The table lists the volume per atom and density of 12 crystals of space group Amm2, which we calculate with PET-OMAD-S in UPET 0.3.1. Unlike the other columns, the mean atomic mass results from the formula alone.

```
crystal      volume per atom (Å³)  density (g/cm³)  mean atomic mass (u)
MgZn2CdO4                  13.417            5.128                 41.43
Ti2NbCN2                    9.933            6.371                 38.11
Na4Au2SbAs                 23.634            5.995                 85.32
Zr2GaSb                    20.477            7.581                 93.48
ZrSnPb2O6                  14.038            8.521                 72.03
Zn3AlPt3Sn                 15.224           12.640                115.88
Sc3Ta3Al2N2                15.369            8.208                 75.97
GeSnSeS                    22.968            5.465                 75.59
ScNbPb2O6                  13.712            7.851                 64.83
Hf3SnO8                    11.062            9.784                 65.18
Mg2ZnCdO4                  13.460            4.478                 36.30
SiGe7                      22.375            4.977                 67.06
```

The volume per atom spans from 9.933 Å³ for Ti2NbCN2 to 23.634 Å³ for Na4Au2SbAs. Sorting by mean atomic mass, we find that the volume per atom mostly rises along with it. A case that does not fit is the comparison of Zn3AlPt3Sn (mean atomic mass 115.88 u, volume per atom 15.224 Å³) with GeSnSeS (mean atomic mass 75.59 u, volume per atom 22.968 Å³), where the higher mean atomic mass is accompanied by a smaller volume per atom. Averaging over the 5 crystals that contain oxygen, we obtain a volume per atom of 13.138 Å³. The remaining crystals average 18.569 Å³.